**Elastic constant C12, volume per atom, Young's modulus and elastic constant C44 for crystals of three elements**

For 15 crystals of three elements, the table gives the elastic constant C12, volume per atom, Young's modulus and elastic constant C44, as calculated with PET-OMat-S in UPET.

| crystal | structure | C12 (GPa) | volume per atom (Å³) | Young's modulus (GPa) | C44 (GPa) |
|---|---|---|---|---|---|
| TaRuN2 | P-3m1 | 201 | 10.45 | 265 | 126.5 |
| Co2RhRu | P4/mmm | 90 | 12.29 | 293 | 176.5 |
| ScIn3N4 | Pm-3m | 116 | 12.71 | 247 | 121.7 |
| LuCo3P2 | P6/mmm | 94 | 12.85 | 224 | 68.6 |
| NbCoSi | P-62m | 126 | 13.57 | 238 | 132.3 |
| Ir4Si3Ge | R3 | 177 | 13.97 | 204 | 70.2 |
| MgCo4S6 | R-3 | 70 | 14.13 | 149 | 56.9 |
| AlCu2Mo3 | P4/mmm | 123 | 14.29 | 127 | 106.9 |
| TiV3W8 | P-4m2 | 141 | 16.95 | 196 | 88.6 |
| SmScIr4 | F-43m | 159 | 17.80 | 208 | 95.3 |
| NbSiBi | P4/nmm | 93 | 19.93 | 184 | 96.3 |
| Ce2AsN | R-3m | 64 | 20.66 | 125 | 66.2 |
| SrRhAs | P6_3/mmc | 88 | 23.79 | 68 | 24.4 |
| Ca3Gd2Mg3 | R-3m | 21 | 32.30 | 31 | 8.0 |
| Si2SnPb5 | P3m1 | 26 | 36.01 | 27 | 10.6 |

Of all entries, Si2SnPb5 has the largest volume per atom and TaRuN2 the smallest: 36.01 Å³ and 10.45 Å³. In most cases, the crystal with the higher Young's modulus has the smaller volume per atom. This does not hold for SmScIr4 and MgCo4S6. The Young's modulus of SmScIr4, 208 GPa, exceeds the 149 GPa of MgCo4S6, but the volume per atom of SmScIr4 is larger: 17.80 Å³ against 14.13 Å³. A further counterexample is NbSiBi compared with AlCu2Mo3. Its Young's modulus is higher (184 GPa against 127 GPa), and its volume per atom is nevertheless larger (19.93 Å³ against 14.29 Å³). The 4 crystals that contain cobalt have a mean volume per atom of 13.21 Å³, the others one of 19.90 Å³.